### A computational survey of maximum atomic spin moment, maximum shift of a host atom and outward shift of the neighbours in point defects in crystals that contain caesium

This table lists 10 point defects in crystals that contain caesium together with their maximum atomic spin moment, maximum shift of a host atom and outward shift of the neighbours, each computed with PBEsol as implemented in GPAW.

```
crystal	crystal structure	defect	max. spin moment of an atom (μB)	max. shift of a host atom (Å)	mean outward shift of neighbours (Å)
Cs6BrCl5	Cmmm	Cl vacancy (site 2 of 3), cell of 23 atoms	0.006	0.03	0.03
Cs2HF	R-3m	H vacancy, cell of 27 atoms	0.012	0.10	0.10
CsRb3H4	Pm-3m	H vacancy (next to 2 Cs and 4 Rb), cell of 31 atoms	0.013	0.14	0.11
CsRbPdCl6	F-43m	Rb vacancy, cell of 35 atoms	0.022	0.08	0.07
CsCaH3	cubic perovskite	H vacancy, cell of 39 atoms	0.032	0.04	0.03
CsF	rock salt	Cs vacancy, cell of 31 atoms	0.053	0.19	0.18
Cs2SiAs2	Ibam	As-on-Si antisite, cell of 30 atoms	0.064	0.16	0.13
Cs2SnI3Cl3	R3m	Sn vacancy, cell of 35 atoms	0.454	1.00	0.41
Cs2PtF6	Fm-3m	Pt vacancy, cell of 35 atoms	0.654	1.53	-0.06
Cs2MnF6	Fm-3m	F vacancy, cell of 35 atoms	3.488	0.23	-0.03
```

The Pt vacancy in Cs2PtF6 shows the largest maximum shift of a host atom of the set (1.53 Å). At the other end lies the Cl vacancy in Cs6BrCl5, with 0.03 Å. In broad terms, the maximum shift of a host atom tends to be larger where the maximum atomic spin moment is larger. The H vacancy in CsCaH3 and the H vacancy in Cs2HF run counter to this tendency. The maximum atomic spin moment of the H vacancy in CsCaH3 (0.032 μB) exceeds that of the H vacancy in Cs2HF (0.012 μB), whereas the maximum shift of a host atom of the H vacancy in CsCaH3 (0.04 Å) is smaller than that of the H vacancy in Cs2HF (0.10 Å).